This table holds calculated minimum optical phonon frequency and maximum zone-centre phonon frequency without LO shift for 8 crystals that contain aluminium. The method was PET-OMat-S, and the program was UPET. Mean atomic mass is a property of the formula, not an output of the calculations.

\begin{tabular}{lrrr}
\hline
crystal & mean atomic mass (u) & min. optical phonon at Γ (cm⁻¹) & max. phonon at Γ, no LO shift (cm⁻¹) \\
\hline
AlGa2Sb2As (Imm2) & 80.8 & 57 & 311.8 \\
V3Al3P8 (R3) & 34.4 & 64 & 446.6 \\
Al2Co2CuRh (P-4m2) & 56.4 & -115 & 380.3 \\
TiAl8Ni3 (C222) & 36.7 & -44 & 443.5 \\
LiYAlSi2 (Imm2) & 35.8 & 101 & 381.6 \\
Al2Au (antifluorite) & 83.6 & 203 & 231.8 \\
TiNbAl3PtRu4 (Amm2) & 82.1 & 85 & 333.8 \\
InAlN2 (Cm) & 42.5 & 91 & 730.0 \\
\hline
\end{tabular}

- A higher maximum zone-centre phonon frequency without LO shift usually goes with a lower mean atomic mass in this table.
- Not all pairs follow the trend. InAlN2 has a higher maximum zone-centre phonon frequency without LO shift than LiYAlSi2 (730.0 cm⁻¹ vs. 381.6 cm⁻¹). Its mean atomic mass is higher, though: 42.5 u vs. 35.8 u.
- Al2Co2CuRh and LiYAlSi2 nearly match in maximum zone-centre phonon frequency without LO shift (380.3 cm⁻¹, 381.6 cm⁻¹). In mean atomic mass they are well apart (56.4 u, 35.8 u).

Where a frequency below is negative, it is imaginary. In that case the structure does not hold in this form.